### Crystals that contain platinum: net spin moments per atom

For 11 crystals that contain platinum, the table gives net spin moments per atom as calculated with r2SCAN in VASP. These calculations use structures previously relaxed with LDA. Unlike the other columns, the mean atomic mass comes from the formula alone.

| crystal | mean atomic mass (u) | net moment per atom (μB) |
|---|---|---|
| Fe3Co4Pt (I4/mmm) | 75 | 1.99 |
| Fe5Ni2Pt3 (P2/m) | 98 | 1.72 |
| Ni2Pt (I4/mmm) | 104 | 0.59 |
| Co2PtIr2Ru (Pm) | 133 | 0.71 |
| Fe5Co3Pt2 (P4/mmm) | 85 | 2.07 |
| Fe3Pd4Pt (I4/mmm) | 99 | 1.41 |
| NiPt (WC type) | 127 | 0.56 |
| Ni2Pt (Cmcm) | 104 | 0.64 |
| CoPtIr (P3m1) | 149 | 0.91 |
| Fe4CoNiPt2 (R3m) | 91 | 1.92 |
| Fe2CoPtB2 (Fmm2) | 65 | 1.05 |

Of all entries, Fe5Co3Pt2 has the largest net spin moment per atom (2.07 μB) and NiPt the smallest (0.56 μB). A higher mean atomic mass tends to go with a smaller net spin moment per atom.

CoPtIr and Ni2Pt (I4/mmm) run against this: CoPtIr has the higher mean atomic mass (149 u against 104 u), yet its net spin moment per atom is larger (0.91 μB against 0.59 μB). The tendency also fails for Fe4CoNiPt2 and Fe2CoPtB2: with 91 u against 65 u, Fe4CoNiPt2 has a higher mean atomic mass, while its net spin moment per atom of 1.92 μB is larger than Fe2CoPtB2's 1.05 μB. The 6 crystals that contain iron have a mean net spin moment per atom of 1.69 μB, the others one of 0.68 μB.